## Results for point defects in crystals that contain chlorine: defect formation energy, gap between filled and empty levels and maximum atomic spin moment

Calculated values of defect formation energy, gap between filled and empty levels and maximum atomic spin moment for 13 point defects in crystals that contain chlorine are given below. All runs used PBEsol in VASP.

| crystal | crystal structure | defect | defect formation energy (eV) | gap between filled and empty levels (eV) | max. spin moment of an atom (μB) |
|---|---|---|---|---|---|
| MnBiS2Cl | C2/m | Bi-on-Mn antisite (next to 4 Cl and 2 S), cell of 30 atoms | 1.5 | 0.00 | 4.300 |
| NaMnCl3 | R-3 | Na vacancy, cell of 29 atoms | 3.1 | 0.00 | 4.421 |
| Cs3P2Cl9 | P-3m1 | P vacancy, cell of 27 atoms | 3.1 | 0.00 | 0.230 |
| Cs3Rb3IBr2Cl3 | Cmm2 | Cs vacancy (next to 2 Br, 4 Cl, 4 Cs, 2 I and 2 Rb), cell of 35 atoms | 4.0 | 0.00 | 0.121 |
| CsCl | rock salt | Cl vacancy, cell of 31 atoms | 0.3 | 0.13 | 0.012 |
| CdHClO | P6_3mc | H vacancy, cell of 31 atoms | 3.2 | 0.16 | 0.651 |
| K2BrCl | P4/mmm | Br vacancy, cell of 31 atoms | 4.2 | 0.19 | 0.008 |
| NaScNCl | R3m | Sc-on-Na antisite, cell of 52 atoms | 0.3 | 0.27 | 0.451 |
| Cs2BrCl | P4/mmm | Br vacancy, cell of 31 atoms | 4.2 | 0.32 | 0.011 |
| NaCl | rock salt | Cl vacancy, cell of 53 atoms | 4.4 | 0.45 | 0.012 |
| Rb2SnCl6 | Fm-3m | Cl-on-Sn antisite, cell of 36 atoms | 7.2 | 0.49 | 0.291 |
| Cr3AlCl4O4 | – | O vacancy (next to 4 Cr), sheet, cell of 23 atoms | 4.8 | 0.52 | 2.847 |
| AlCl3 | – | Al vacancy, sheet, cell of 31 atoms | 8.4 | 0.68 | 0.375 |

Crystals with a larger gap between filled and empty levels mostly had a higher defect formation energy as well. One case ran the other way: the Sc-on-Na antisite in NaScNCl, with the larger gap between filled and empty levels (0.27 eV against 0.00 eV for the Cs vacancy in Cs3Rb3IBr2Cl3), had a defect formation energy of 0.3 eV, lower than the 4.0 eV of the Cs vacancy in Cs3Rb3IBr2Cl3.